Listed below are 10 sodium-doped crystals with their substitution energy, distance to the site's neighbours and gap between filled and empty levels, as calculated with PBEsol in VASP.

| crystal | crystal structure | defect | substitution energy (eV) | mean distance to neighbours (Å) | gap between filled and empty levels (eV) |
|---|---|---|---|---|---|
| Li2O | antifluorite | Na-doped, cell of 24 atoms | 1.8 | 2.128 | 4.786 |
| LiH | rock salt | Na-doped, cell of 54 atoms | 0.9 | 2.145 | 2.867 |
| MgSnO3 | R-3 | Na-doped, cell of 40 atoms | 4.7 | 2.288 | 0.000 |
| KLaF4 | Pmn2_1 | Na-doped, cell of 24 atoms | 0.2 | 2.370 | 6.595 |
| CaMgC2N4 | C2/m | Na-doped, cell of 32 atoms | 3.8 | 2.460 | 0.000 |
| SrF2 | fluorite | Na-doped, cell of 24 atoms | 7.2 | 2.525 | 0.000 |
| BaO2 | I4/mmm | Na-doped, cell of 24 atoms | 4.0 | 2.707 | 0.000 |
| KBrO4 | I4_1/a | Na-doped, cell of 24 atoms | 0.7 | 2.745 | 3.012 |
| Ca2ZnP2 | I4/mmm | Na-doped, cell of 25 atoms | 2.2 | 2.968 | 0.000 |
| KLaHf2O6 | I-42m | Na-doped, cell of 40 atoms | 0.2 | 3.120 | 4.075 |

- Taken separately, the 3 crystals that contain potassium averaged 4.561 eV in gap between filled and empty levels, while the others averaged 1.093 eV.
- The table showed a tendency for crystals of higher substitution energy to have a smaller gap between filled and empty levels.
- The tendency did not hold for Na-doped Li2O and Na-doped KBrO4. With a higher substitution energy (1.8 eV against 0.7 eV), Na-doped Li2O nevertheless had the larger gap between filled and empty levels of the two (4.786 eV against 3.012 eV).

Defect energies were calculated for neutral defects, with atoms exchanged with the pure elements.